# Volume per atom, lattice parameter b, degree of spin polarisation near the Fermi level and maximum atomic spin moment calculated for crystals of space group Pmmm that contain platinum

For 7 crystals of space group Pmmm that contain platinum we have calculated the volume per atom, lattice parameter b, degree of spin polarisation near the Fermi level and maximum atomic spin moment with PBE, using the unnamed plane-wave code, and the results are collected in the following table.

```
crystal	volume per atom (Å³)	b (Å)	degree of spin polarisation (%)	max. spin moment of an atom (μB)
Fe2PdPt	13.95	3.76	50	2.99
CoPdPtRu	14.11	3.81	15	1.91
Ni2PdPt	13.34	3.62	66	0.80
CoNiPdPt	13.39	3.82	71	2.02
Fe5Ni4Pt	11.92	3.60	43	2.75
Co2PdPt	13.44	3.74	70	1.96
Fe2Ni5Pt	11.83	3.62	56	2.98
```

The volume per atom spans a range from 11.83 Å³ for Fe2Ni5Pt up to 14.11 Å³ for CoPdPtRu. On the whole, the volume per atom is larger where the lattice parameter b is larger. This is a tendency, not a strict law. Compare CoNiPdPt with Fe2PdPt. The lattice parameter b is 3.82 Å for CoNiPdPt and 3.76 Å for Fe2PdPt, so that of CoNiPdPt is larger. Even so, the volume per atom of CoNiPdPt, 13.39 Å³, is smaller than that of Fe2PdPt, 13.95 Å³. The 4 crystals that contain nickel have a mean volume per atom of 12.62 Å³, the others one of 13.83 Å³.